The following table holds calculated values of the Debye temperature, longitudinal speed of sound and mean nearest-neighbour distance for 9 crystals of space group Pmm2 that contain aluminium. The calculations were done with MACE-MPA-0 in MACE.

| crystal | elastic Debye temperature (K) | longitudinal speed of sound (km/s) | mean nearest-neighbour distance (Å) |
|---|---|---|---|
| TiAl3 | 487.6 | 6.8 | 2.7866 |
| Al3Ga3As5N | 315.5 | 5.1 | 2.3755 |
| Ti2Al3Rh | 443.5 | 6.5 | 2.7077 |
| Al3B3AsP5 | 489.2 | 6.8 | 2.1198 |
| Al3SbAsP | 358.8 | 5.8 | 2.4425 |
| AlGa3Bi3As | 173.7 | 3.2 | 2.6759 |
| AlGaSbP | 321.6 | 5.1 | 2.4725 |
| Ba10Al10InSn | 213.2 | 3.6 | 3.1886 |
| AlNiCuRh | 381.8 | 5.4 | 2.5163 |

No clear relation between the mean nearest-neighbour distance and the Debye temperature can be seen in this table. The mean nearest-neighbour distance is almost equal for Ti2Al3Rh (2.7077 Å) and AlGa3Bi3As (2.6759 Å), whereas the Debye temperature differs clearly, at 443.5 K against 173.7 K. Some of the crystals here exist only on paper, and calculations of this kind cannot show whether all of them can be made.